### Calculated transverse speed of sound, formation energy, mean nearest-neighbour distance and Young's modulus for crystals of three elements

The values in the following table, the transverse speed of sound, formation energy, mean nearest-neighbour distance and Young's modulus of 8 crystals of three elements, were obtained from PET-MAD-S 1.6+D3(BJ) calculations in UPET.

```json
[
  {"crystal": "BaSr3F8", "structure": "Pm-3m", "transverse speed of sound (km/s)": 2.8, "formation energy (eV/atom)": -4.29, "mean nearest-neighbour distance (Å)": 2.53, "Young's modulus (GPa)": 90},
  {"crystal": "CsYF4", "structure": "R-3m", "transverse speed of sound (km/s)": 2.4, "formation energy (eV/atom)": -4.01, "mean nearest-neighbour distance (Å)": 2.34, "Young's modulus (GPa)": 66},
  {"crystal": "Na8SeS3", "structure": "Pm-3m", "transverse speed of sound (km/s)": 3.0, "formation energy (eV/atom)": -1.34, "mean nearest-neighbour distance (Å)": 2.81, "Young's modulus (GPa)": 46},
  {"crystal": "ScInN2", "structure": "I4_1/amd", "transverse speed of sound (km/s)": 4.3, "formation energy (eV/atom)": -1.13, "mean nearest-neighbour distance (Å)": 2.24, "Young's modulus (GPa)": 308},
  {"crystal": "Li6SbAs", "structure": "P4/nmm", "transverse speed of sound (km/s)": 3.2, "formation energy (eV/atom)": -0.80, "mean nearest-neighbour distance (Å)": 2.68, "Young's modulus (GPa)": 76},
  {"crystal": "YGa2N3", "structure": "P-3m1", "transverse speed of sound (km/s)": 3.9, "formation energy (eV/atom)": -0.77, "mean nearest-neighbour distance (Å)": 2.19, "Young's modulus (GPa)": 263},
  {"crystal": "Zn2TeSe", "structure": "R3m", "transverse speed of sound (km/s)": 2.2, "formation energy (eV/atom)": -0.69, "mean nearest-neighbour distance (Å)": 2.49, "Young's modulus (GPa)": 68},
  {"crystal": "In2TeS", "structure": "Pmn2_1", "transverse speed of sound (km/s)": 1.8, "formation energy (eV/atom)": -0.55, "mean nearest-neighbour distance (Å)": 2.67, "Young's modulus (GPa)": 46}
]
```

The transverse speed of sound and the Young's modulus largely go together: a higher transverse speed of sound usually comes with a higher Young's modulus. Not every pair fits, however. Compared with Zn2TeSe, Na8SeS3 has the higher transverse speed of sound, 3.0 km/s against 2.2 km/s, and still its Young's modulus of 46 GPa is lower than the 68 GPa of Zn2TeSe. Of the crystals in the table, ScInN2 has the highest transverse speed of sound, at 4.3 km/s, while In2TeS has the lowest, at 1.8 km/s.